**Calculated volume per atom and formation energy of crystals of space group R3m**

Here we collect the volume per atom and formation energy of 9 crystals of space group R3m. The values come from calculations with LDA, run in VASP 6.6.1. The mean atomic mass comes from the chemical formula, not from the calculations.

```json
[
  {"crystal": "Sc3AlInN5", "volume per atom (Å³)": 10.7, "formation energy (eV/atom)": -1.6455, "mean atomic mass (u)": 35},
  {"crystal": "Fe3Co2Pd2", "volume per atom (Å³)": 11.7, "formation energy (eV/atom)": 0.1413, "mean atomic mass (u)": 71},
  {"crystal": "Si7GeSnC7", "volume per atom (Å³)": 11.9, "formation energy (eV/atom)": 0.2163, "mean atomic mass (u)": 30},
  {"crystal": "GaB3As4", "volume per atom (Å³)": 15.3, "formation energy (eV/atom)": 0.0544, "mean atomic mass (u)": 50},
  {"crystal": "ScNbCo2Sn2", "volume per atom (Å³)": 17.4, "formation energy (eV/atom)": -0.4317, "mean atomic mass (u)": 82},
  {"crystal": "Al2In2As3N", "volume per atom (Å³)": 21.7, "formation energy (eV/atom)": -0.2022, "mean atomic mass (u)": 65},
  {"crystal": "Sn4TeS7", "volume per atom (Å³)": 23.7, "formation energy (eV/atom)": -0.4503, "mean atomic mass (u)": 69},
  {"crystal": "Al2InBSb4", "volume per atom (Å³)": 27.2, "formation energy (eV/atom)": 0.1771, "mean atomic mass (u)": 83},
  {"crystal": "CdHgTeS", "volume per atom (Å³)": 28.8, "formation energy (eV/atom)": -0.2857, "mean atomic mass (u)": 118}
]
```

The smallest volume per atom belongs to Sc3AlInN5 (10.7 Å³). The largest belongs to CdHgTeS (28.8 Å³). The volume per atom and the mean atomic mass tend to rise together. A larger volume per atom usually goes with a higher mean atomic mass. An exception is GaB3As4. Its volume per atom of 15.3 Å³ is larger than the 11.7 Å³ of Fe3Co2Pd2. Its mean atomic mass of 50 u is lower than the 71 u of Fe3Co2Pd2. Fe3Co2Pd2 and Si7GeSnC7 have nearly the same volume per atom, 11.7 Å³ and 11.9 Å³. Their mean atomic mass differs clearly: 71 u against 30 u. Not all of these crystals may be possible to make. The calculations do not settle this, and some exist only on paper.